## Calculated defect formation energy, outward shift of the neighbours and gap between filled and empty levels for oxygen vacancies in crystals that contain oxygen

Each row is one of 6 oxygen vacancies in crystals that contain oxygen. The columns give the defect formation energy, outward shift of the neighbours and gap between filled and empty levels. These are calculated values (PBEsol, the unnamed code).

```
crystal      crystal structure                                               defect  defect formation energy (eV)  mean outward shift of neighbours (Å)  gap between filled and empty levels (eV)
ZrHfTi2O8                   Pm            O vacancy (site 3 of 8), cell of 23 atoms                           6.0                                 −0.02                                     0.370
Lu3GaO6                    R-3            O vacancy (site 1 of 2), cell of 39 atoms                           5.8                                 −0.06                                     2.741
Mg2BiSb3O12               Cmm2            O vacancy (site 2 of 6), cell of 35 atoms                           3.5                                  0.04                                     0.159
ScFeO3                     R32  O vacancy (next to 2 Fe and 2 Sc), cell of 39 atoms                           4.4                                  0.07                                     0.039
SiO2                        C2            O vacancy (site 2 of 5), cell of 35 atoms                           5.5                                 −0.21                                     4.684
La2O3                     Ia-3                          O vacancy, cell of 39 atoms                           0.6                                  0.12                                     0.400
```

The defect formation energy spans from 0.6 eV for the O vacancy in La2O3 to 6.0 eV for the O vacancy in ZrHfTi2O8. Crystals with a higher defect formation energy tend to have a smaller outward shift of the neighbours. Not all crystals follow it. The O vacancy in ZrHfTi2O8 has a higher defect formation energy than the O vacancy in SiO2, 6.0 eV versus 5.5 eV. Its outward shift of the neighbours, however, is larger: −0.02 Å versus −0.21 Å. Defect energies here refer to the pure elements as the source and sink of atoms. The defects are neutral.